The table lists the band gap, ionisation energy and electron affinity of 19 films with (100) faces. All values were calculated with HSE06 in VASP 6.6.1. The crystal structures were relaxed beforehand with PBEsol.

| crystal | crystal structure | film | band gap (eV) | ionisation energy (eV) | electron affinity (eV) |
|---|---|---|---|---|---|
| Ba5P4(100) | Pnma | 8.3 Å | 0.99 | 2.4 | 1.37 |
| K2Na3Zn5Sb5(100) | – | 11 Å, K at the surface | 0.55 | 3.1 | 2.53 |
| LiMgAs(100) | P4/nmm | 11.8 Å | 0.24 | 3.8 | 3.57 |
| KMgBi(100) | – | 7 Å, K at the surface | 0.83 | 3.9 | 3.07 |
| BaCdAsF(100) | P4/nmm | 13.1 Å | 1.67 | 3.9 | 2.27 |
| YSc2InN4(100) | I-4m2 | 11.6 Å | 1.97 | 4.2 | 2.28 |
| Ga2InSb2P(100) | I-4m2 | 8.5 Å | 0.85 | 4.8 | 3.97 |
| SnPb4Se5(100) | I4/mmm | 4.3 Å | 1.90 | 5.0 | 3.08 |
| Ga4InAs5(100) | I-4 | 9.1 Å | 1.35 | 5.3 | 3.93 |
| Si3GeSn2(100) | Imm2 | 4.1 Å, H-capped | 2.18 | 5.3 | 3.10 |
| GaIn4As4P(100) | I-4m2 | 8.4 Å | 1.61 | 5.3 | 3.71 |
| Al4GaAs5(100) | I-4 | 18.0 Å | 1.23 | 5.4 | 4.15 |
| MgHg2Te2S(100) | Imm2 | 6.7 Å | 1.39 | 5.5 | 4.14 |
| PdSeS(100) | Pca2_1 | 5.8 Å | 1.50 | 6.0 | 4.52 |
| YbH2(100) | Pnma | 11.3 Å | 4.13 | 6.1 | 1.96 |
| Mg3TeSeS(100) | Imm2 | 8.5 Å | 3.05 | 6.1 | 3.09 |
| HfTiO4(100) | I-4m2 | 3.9 Å | 5.39 | 8.3 | 2.89 |
| SiO2(100) | P4_12_12 | 10.0 Å | 3.86 | 8.6 | 4.75 |
| TiO2(100) | rutile | 11.5 Å | 3.66 | 8.7 | 5.02 |

The band gap and the ionisation energy tend to go together. A larger band gap mostly comes with a higher ionisation energy. An exception appears with YSc2InN4(100) and Al4GaAs5(100). Of the two, YSc2InN4(100) has the larger band gap: 1.97 eV versus 1.23 eV. Its ionisation energy, however, is lower: 4.2 eV versus 5.4 eV. Consider the 3 crystals that contain oxygen. Their band gap averages 4.30 eV. For all other crystals, the average is 1.59 eV. The band gap is largest for HfTiO4(100) (5.39 eV). It is smallest for LiMgAs(100) (0.24 eV).